The following table gives calculated values of band gaps for 13 crystals of space group Pm. The calculations were carried out in VASP 6.6.1 at the HSEsol level. The geometries entering the calculations had been obtained earlier by relaxation with PBE. The column giving the mean atomic mass is determined by the formula of each crystal rather than by the calculations.

```
crystal       mean atomic mass (u)  band gap (eV)
Si4Ge3Sn                        56           0.23
AlGa2BiN4                       54           0.47
Ga4Sb2AsP                       79           0.56
Sb4Te4SeS                      111           0.57
Al4SbAsP2                       46           1.28
AlGa5As5P                       65           1.35
Al12SbAs9P2                     49           1.88
TiSiC2                          25           1.97
MgZn2CdSn2O8                    45           2.37
HfTi2VO8                        38           2.58
Ge5SnN8                         42           2.63
TaNb2VO10                       41           2.71
CaZn3O4                         38           2.79
```

On the whole, the mean atomic mass is lower where the band gap is larger, even if not every pair of crystals follows this pattern. Not all crystals follow the trend, as Sb4Te4SeS and Si4Ge3Sn show. The band gap is larger for Sb4Te4SeS (0.57 eV versus 0.23 eV), but the mean atomic mass of Sb4Te4SeS, 111 u, is higher than that of Si4Ge3Sn, 56 u. The mean band gap amounts to 2.61 eV among the 4 crystals that contain oxygen and to 1.22 eV among the remaining ones.